This table holds calculated elastic constant C12 and volume per atom for 11 crystals of two elements. The method is r2SCAN, and the program is VASP.

```
crystal	structure	C12 (GPa)	volume per atom (Å³)
GeO2	P3_221	25.9	13.6
TiPt	CsCl type	217.9	15.8
VO2	Fd-3m	118.2	11.2
HgSe	P3_221	5.7	27.8
TaS	I4_1md	156.7	15.4
Ni7Cu	Fm-3m	174.7	10.6
WN2	P6_3/mmc	207.4	9.5
BaSe	rock salt	13.3	37.1
TaN	rock salt	157.1	10.7
GaAg	CsCl type	81.3	17.4
GeSn	rock salt	25.9	23.6
```

The volume per atom ranges from 9.5 Å³ for WN2 up to 37.1 Å³ for BaSe. Crystals with a higher elastic constant C12 mostly have a smaller volume per atom. TiPt and VO2 go against this. TiPt has the higher elastic constant C12, 217.9 GPa to 118.2 GPa, while its volume per atom of 15.8 Å³ is larger than the 11.2 Å³ of VO2.